The data set contains 10 crystals of space group I4/mmm. For each, the density, Young's modulus and volume per atom were calculated with LDA, using GPAW.

```
crystal     density (g/cm³)  Young's modulus (GPa)  volume per atom (Å³)
C                      3.43                 978.47                   5.8
TaW2                  19.14                 350.69                  15.9
NbW2                  16.10                 329.22                  15.8
BaPd2P2                7.59                 138.20                  18.0
Si                     2.24                 116.74                  20.9
Ge                     5.10                  94.48                  23.6
SnPb2TeSe2             8.03                  75.90                  28.2
SrCu2Se2               6.59                  68.66                  18.8
CuAgSn                 9.34                  62.68                  17.2
Sr2Hg                  5.90                  38.19                  35.3
```

The Young's modulus and the volume per atom broadly move in opposite directions: where the Young's modulus is higher, the volume per atom is usually smaller. One case that departs from this is Si, whose Young's modulus of 116.74 GPa exceeds the 62.68 GPa of CuAgSn, while its volume per atom of 20.9 Å³ is larger than the 17.2 Å³ of CuAgSn. C shows the highest Young's modulus in the set, 978.47 GPa, while Sr2Hg shows the lowest, 38.19 GPa.